# Table of Fermi velocity and density of states near the Fermi level for crystals of space group I4mm

This table gives Fermi velocity and density of states near the Fermi level for 9 crystals of space group I4mm. The values are not measured. They were calculated with WC, using FLEUR. The structures used here are not relaxed with the same method. They were relaxed earlier with PBEsol. The column with the mean atomic mass was not calculated. It is obtained from the formula of each crystal.

```
crystal  mean Fermi velocity (×10⁵ m/s)  mean atomic mass (u)  DOS within 0.2 eV of the Fermi level (states/eV per atom)
VSiGe                             4.880                 50.55                                                       0.42
FeCoNi                            2.642                 57.82                                                       1.14
CoNiRu                            2.973                 72.90                                                       1.43
FeCoPd                            3.201                 73.73                                                       0.84
NiCuRu                            2.844                 74.44                                                       1.22
SnP                              13.560                 74.84                                                       0.25
CuAgRu                            3.954                 90.83                                                       0.89
FeCoPt                            2.981                103.29                                                       1.12
NiIrRu                            3.623                117.33                                                       1.31
```

The Fermi velocity is highest for SnP, at 13.560 ×10⁵ m/s, and lowest for FeCoNi, at 2.642 ×10⁵ m/s. In general, the Fermi velocity is lower where the density of states near the Fermi level is higher, although there are exceptions. CoNiRu and FeCoNi do not follow this tendency. CoNiRu has the higher density of states near the Fermi level (1.43 states/eV per atom against 1.14 states/eV per atom), but its Fermi velocity is higher (2.973 ×10⁵ m/s against 2.642 ×10⁵ m/s). The tendency also fails for NiIrRu and FeCoPt. NiIrRu has the higher density of states near the Fermi level of the two (1.31 states/eV per atom and 1.12 states/eV per atom), yet the Fermi velocity of NiIrRu, 3.623 ×10⁵ m/s, is higher than the 2.981 ×10⁵ m/s of FeCoPt. The series FeCoNi 2.642 ×10⁵ m/s, FeCoPd 3.201 ×10⁵ m/s, FeCoPt 2.981 ×10⁵ m/s differs in one element only, which moves down a group of the periodic table. Along the series the Fermi velocity goes up at some steps and down at others.